Recorded below are the maximum zone-centre phonon frequency without LO shift, mean nearest-neighbour distance and Debye temperature of 18 crystals of four elements. Every value was calculated with MACE-MPA-0 using MACE 0.3.16.

| crystal | structure | max. phonon at Γ, no LO shift (cm⁻¹) | mean nearest-neighbour distance (Å) | elastic Debye temperature (K) |
|---|---|---|---|---|
| Cd4Te2SeS | R3m | 246 | 2.7143 | 165.2 |
| Cd4Te2SeS | Pm | 235 | 2.6843 | 169.3 |
| AlGaIn2Se6 | P-6m2 | 311 | 2.5970 | 184.3 |
| CoCuSbAs | P3m1 | 227 | 2.4675 | 271.6 |
| Ti3Ta2CuRh4 | P4mm | 268 | 2.7092 | 317.6 |
| TiMnSbAs | P3m1 | 215 | 2.6021 | 334.1 |
| Ba2RuPbO6 | C2/m | 509 | 2.2287 | 336.7 |
| CaRhSO2 | P4/mmm | 518 | 2.2443 | 375.0 |
| Fe3CoNiPt | P4mm | 231 | 2.5310 | 377.2 |
| LiAgSb2O6 | R32 | 697 | 2.0556 | 381.3 |
| BaNbPO2 | P4/mmm | 319 | 2.3656 | 383.6 |
| CaTi2SnO6 | Amm2 | 795 | 1.9615 | 445.6 |
| BaZr2SnO6 | Cmcm | 736 | 2.2230 | 472.5 |
| Al3CoNiCu | P3m1 | 325 | 2.4688 | 477.4 |
| SrCaRu2O6 | Amm2 | 552 | 2.1101 | 490.9 |
| YSc3In2N6 | Cm | 571 | 2.2470 | 608.9 |
| ZrTi5C2N2 | C2 | 592 | 2.1166 | 620.8 |
| NbMo2Si5Ge | Cm | 387 | 2.6093 | 648.2 |

Sorting the table by Debye temperature shows the maximum zone-centre phonon frequency without LO shift increasing for the most part. The tendency fails for NbMo2Si5Ge relative to LiAgSb2O6: the Debye temperature is higher for NbMo2Si5Ge (648.2 K, as against 381.3 K), whereas the maximum zone-centre phonon frequency without LO shift is lower (387 cm⁻¹, as against 697 cm⁻¹). The Debye temperature ranges from 165.2 K for Cd4Te2SeS (R3m) to 648.2 K for NbMo2Si5Ge.